### Calculated formation energy and density for crystals of space group C2/m that contain platinum

The table lists the formation energy and density of 14 crystals of space group C2/m that contain platinum, calculated with PBE in VASP 6.6.1.

```
crystal       formation energy (eV/atom)  density (g/cm³)
Hg2PdPt                           0.0173           15.590
Pt4SiGe                          -0.3779           15.169
Fe3Ni2AgPt6                      -0.1287           15.114
Zn2NiPt3                         -0.3961           15.104
Fe3NiAg2Pt6                      -0.0664           15.007
Fe4Ni3Pt                         -0.1095           10.278
PdPtTe2                          -0.3099            9.739
Co4NiPdPt2O8                     -0.8612            9.234
PdPtTe4                          -0.3618            8.811
Mg2PdPt                          -0.5545            8.746
MgPtSe2                          -0.6635            7.230
Al5Cu4Pt                         -0.3903            6.671
Al8PtRh2Ru                       -0.6388            5.767
Na4PdPtAs4                       -0.4369            4.947
```

- The formation energy ranges from -0.8612 eV/atom for Co4NiPdPt2O8 to 0.0173 eV/atom for Hg2PdPt.
- The formation energy and the density tend to rise together: a higher formation energy usually goes with a higher density.
- Fe4Ni3Pt goes against this tendency: its formation energy is higher than that of Pt4SiGe (-0.1095 eV/atom against -0.3779 eV/atom), yet its density is lower (10.278 g/cm³ against 15.169 g/cm³).
- Zn2NiPt3 and Al5Cu4Pt have nearly the same formation energy (-0.3961 eV/atom and -0.3903 eV/atom) but clearly different densities (15.104 g/cm³ and 6.671 g/cm³).